Below we give the band gap and formation energy for 15 crystals that contain tellurium, as calculated with r2SCAN in the unnamed code. We derive the mean atomic mass from each formula, independently of the calculations.

| crystal | structure | band gap (eV) | formation energy (eV/atom) | mean atomic mass (u) |
|---|---|---|---|---|
| Mg2CdWTe6 | Imm2 | 0.00 | -0.17 | 111 |
| Cu3SbTe4 | I-42m | 0.00 | -0.09 | 103 |
| PdPt3TeS3 | Pm | 0.17 | -0.42 | 114 |
| Zr3TeS2 | R32 | 0.00 | -1.47 | 78 |
| TlAgTe | Cmcm | 0.72 | -0.25 | 147 |
| SrCaTe2 | P4/mmm | 2.07 | -1.96 | 96 |
| Mg2CdHg2Te5 | C222_1 | 1.02 | -0.61 | 120 |
| Zn5Te3S2 | R3m | 0.79 | -0.66 | 77 |
| LaAgPbTeO6 | F-43m | 0.87 | -1.53 | 68 |
| Zn5Cd2Te7 | R3m | 1.35 | -0.54 | 103 |
| Zn2Pb2Te3Se | Pmmm | 0.00 | -0.30 | 126 |
| GeTe | NiAs type | 0.00 | 0.07 | 100 |
| Co2NiTe4 | spinel | 0.00 | -0.19 | 98 |
| GaAgTe2 | P3m1 | 0.00 | -0.14 | 108 |
| AlGaCuAgTe4 | I-4 | 0.45 | -0.36 | 97 |

The band gap and the formation energy run in opposite directions: where the band gap is larger, the formation energy is usually lower. TlAgTe and Zr3TeS2 illustrate a departure: the band gap is 0.72 eV for TlAgTe and 0.00 eV for Zr3TeS2, but the formation energy of TlAgTe (-0.25 eV/atom) is higher than that of Zr3TeS2 (-1.47 eV/atom).